# Longitudinal speed of sound and shear modulus for a set of crystals of space group P4_2/mnm

The table lists longitudinal speed of sound and shear modulus for 13 crystals of space group P4_2/mnm. All values were calculated with PET-OMat-S in UPET.

| crystal | longitudinal speed of sound (km/s) | shear modulus (GPa) |
|---|---|---|
| SiO2 | 11.250 | 192.6 |
| TiO2 | 9.286 | 109.4 |
| HfNb2O6 | 7.067 | 96.0 |
| Ta2ZnO6 | 5.963 | 80.3 |
| CaTa2O6 | 6.225 | 77.3 |
| Ta2PdO6 | 5.800 | 70.4 |
| Ta2PtO6 | 5.282 | 64.0 |
| TiNi4As2 | 5.469 | 53.0 |
| NiF2 | 6.045 | 45.6 |
| In3Fe | 4.066 | 39.8 |
| Tl3Ru | 3.049 | 32.6 |
| MnF2 | 5.673 | 28.9 |
| ZnSe | 4.010 | 19.4 |

Crystals with a higher longitudinal speed of sound mostly have a higher shear modulus as well. The tendency does not hold for NiF2 and Ta2PdO6. NiF2 has a higher longitudinal speed of sound (6.045 km/s vs. 5.800 km/s). Its shear modulus is nonetheless lower (45.6 GPa vs. 70.4 GPa). SiO2 has the highest shear modulus in the table, at 192.6 GPa. ZnSe has the lowest, at 19.4 GPa. The 7 crystals that contain oxygen have a mean shear modulus of 98.6 GPa. The others average 36.5 GPa.